### Band gaps for a set of crystals of three elements

For 15 crystals of three elements, band gaps were calculated with ABINIT at the LDA level, and the results are collected below. Before these calculations, all structures were relaxed with HSE06. Mean atomic masses were taken from the formulas, not from the calculations.

```
crystal	structure	band gap (eV)	mean atomic mass (u)
CsRbS	P4/nmm	1.6	83.5
YBiO3	P3m1	2.6	69.2
Sr2PbO4	I4/mmm	1.5	63.8
SrHfO3	R-3c	4.1	62.8
BaSnO3	cubic perovskite	0.7	60.8
RbKS	P4/nmm	1.8	52.2
AlAgS2	P3m1	1.6	49.7
InAsO3	R3m	2.5	47.5
ZrSiS4	I4_1/amd	1.4	41.3
Sr2SiO4	I4/mmm	4.1	38.2
SrTiO3	R-3c	1.8	36.7
CuScO2	R-3m	2.2	35.1
B2AsN	P-4m2	0.0	27.6
MgSiO3	Cmcm	5.2	20.1
SiCN2	Pmn2_1	1.5	17.0
```

In this table, mean atomic mass and band gap show no clear relation to each other. Averaged over the 9 crystals that contain oxygen, the band gap is 2.7 eV, compared with 1.3 eV for all others.

With LDA, calculated band gaps usually come out smaller than measured values.